### Defect formation energy and density of states near the Fermi level of point defects in crystals that contain carbon, calculated values

The following table holds 8 point defects in crystals that contain carbon together with their defect formation energy and density of states near the Fermi level, all calculated by me with LDA in VASP.

```
crystal    crystal structure                                                    defect  defect formation energy (eV)  DOS within 0.4 eV of the Fermi level (states/eV per atom)
Ti4CN3                  Pmmm                         N-on-C antisite, cell of 32 atoms                         -2.41                                                       0.38
Si2GeC                   R3m          Ge-on-C antisite (site 1 of 2), cell of 32 atoms                          0.59                                                       0.21
NbSiC2                P6_3mc       C vacancy (next to 1 Nb and 3 Si), cell of 31 atoms                          1.56                                                       0.45
Ti4VCrC4                C2/m  C vacancy (next to 1 Cr, 3 Ti and 2 V), cell of 29 atoms                          1.84                                                       0.64
Ti4AlInC2              P-6m2                               C vacancy, cell of 31 atoms                          3.33                                                       0.48
TaNbC2                 P-6m2                              Nb vacancy, cell of 31 atoms                          5.13                                                       0.34
HfTa2C3                 Immm                              Ta vacancy, cell of 29 atoms                          5.77                                                       0.24
ZrTaC2                  R-3m                              Ta vacancy, cell of 27 atoms                          7.06                                                       0.26
```

No clear tendency links the density of states near the Fermi level to the defect formation energy among these crystals. Among these crystals, the density of states near the Fermi level of the C vacancy in Ti4VCrC4 is highest, at 0.64 states/eV per atom, while that of the Ge-on-C antisite in Si2GeC is lowest, at 0.21 states/eV per atom.

I treat the defects as neutral and take the pure elements as the source and sink of exchanged atoms.